### Effective electron mass and minimum direct gap for a set of crystals that contain molybdenum

I run r2SCAN calculations in VASP for 8 crystals that contain molybdenum, and the table shows the resulting effective electron mass and minimum direct gap. I relaxed the crystal structures beforehand with rev-vdW-DF2, a different method from the one behind these values. The mean atomic mass is not a calculated result. It follows from the formula alone.

```json
[
  {"crystal": "WMoTe3S", "structure": "P3m1", "electron mass (mₑ)": 0.8, "minimum direct gap (eV)": 0.44, "mean atomic mass (u)": 115.8},
  {"crystal": "Mo2Te3Se", "structure": "P-6m2", "electron mass (mₑ)": 0.7, "minimum direct gap (eV)": 0.58, "mean atomic mass (u)": 108.9},
  {"crystal": "W2Mo2Te7S", "structure": "Pm", "electron mass (mₑ)": 0.6, "minimum direct gap (eV)": 0.86, "mean atomic mass (u)": 123.7},
  {"crystal": "Mo4Te6SeS", "structure": "Pm", "electron mass (mₑ)": 0.6, "minimum direct gap (eV)": 0.93, "mean atomic mass (u)": 105.0},
  {"crystal": "MoTe2", "structure": "P6_3/mmc", "electron mass (mₑ)": 0.5, "minimum direct gap (eV)": 1.10, "mean atomic mass (u)": 117.0},
  {"crystal": "MoBr2O2", "structure": "Cc", "electron mass (mₑ)": 1.0, "minimum direct gap (eV)": 1.31, "mean atomic mass (u)": 57.6},
  {"crystal": "MoS2", "structure": "P6_3/mmc", "electron mass (mₑ)": 0.6, "minimum direct gap (eV)": 1.77, "mean atomic mass (u)": 53.4},
  {"crystal": "WMoO6", "structure": "Pmn2_1", "electron mass (mₑ)": 0.8, "minimum direct gap (eV)": 2.47, "mean atomic mass (u)": 47.0}
]
```

On the whole, the mean atomic mass falls as the minimum direct gap rises: where the minimum direct gap is larger, the mean atomic mass tends to be lower. Against this tendency, W2Mo2Te7S has a larger minimum direct gap than WMoTe3S (0.86 eV against 0.44 eV) and yet a higher mean atomic mass (123.7 u against 115.8 u). Of all the crystals here, WMoO6 comes out with the largest minimum direct gap (2.47 eV), while WMoTe3S has the smallest (0.44 eV).

Calculations of this kind cannot show that all of these crystals can be made. Some of them exist only on paper.